## Crystals of three elements compared by mean nearest-neighbour distance and density

We calculated the mean nearest-neighbour distance and density for 14 crystals of three elements, using SevenNet-l3i5+D3(BJ) in SevenNet, and collected the results in the table that follows. Unlike the other columns, the mean atomic mass follows from the formula alone.

```
crystal	structure	mean nearest-neighbour distance (Å)	mean atomic mass (u)	density (g/cm³)
AgBiO2	R-3m	2.155	87	7.8
Sr4Bi2O	I4/mmm	2.864	112	6.0
BaTiO3	Amm2	2.076	47	5.9
SiGe5Sn2	Ama2	2.471	79	5.2
MgBe3Te4	P-43m	2.484	70	4.8
ZrSi3O8	C2/m	1.814	25	4.6
GaAlAs2	P-4m2	2.459	62	4.5
CdBrCl	Pmm2	2.547	76	4.1
CaMg2Sb2	P-3m1	2.909	66	4.0
Na3SbO4	I-43m	2.116	32	4.0
CaMg4O5	Immm	2.112	22	3.5
Mg2SiO4	P-3m1	1.776	20	3.2
LiAlO2	P4_12_12	1.808	16	2.6
Ti3CO8	R3m	1.623	24	2.0
```

The mean atomic mass and the density go the same way on the whole, in that the higher the one, the higher the other, as a rule rather than without fail. An exception is CdBrCl: its mean atomic mass is higher than that of BaTiO3 (76 u against 47 u), yet its density is lower (4.1 g/cm³ against 5.9 g/cm³). The volume per atom explains it: 30.9 Å³ for CdBrCl against 13.1 Å³ for BaTiO3. That outweighs the heavier atoms of CdBrCl, so CdBrCl ends up less dense. We see the same kind of exception again with CaMg2Sb2 and ZrSi3O8. Here CaMg2Sb2 has the higher mean atomic mass, 66 u against 25 u for ZrSi3O8, so you might expect its density to follow, but the density of CaMg2Sb2 is lower, at 4.0 g/cm³ compared with 4.6 g/cm³. CaMg2Sb2 is less dense than ZrSi3O8 even though its atoms are heavier, and the reason is that they take up more room, with a volume per atom of 27.5 Å³ against 9.0 Å³. AgBiO2 comes out with the highest density in the table, 7.8 g/cm³, while Ti3CO8 has the lowest, 2.0 g/cm³.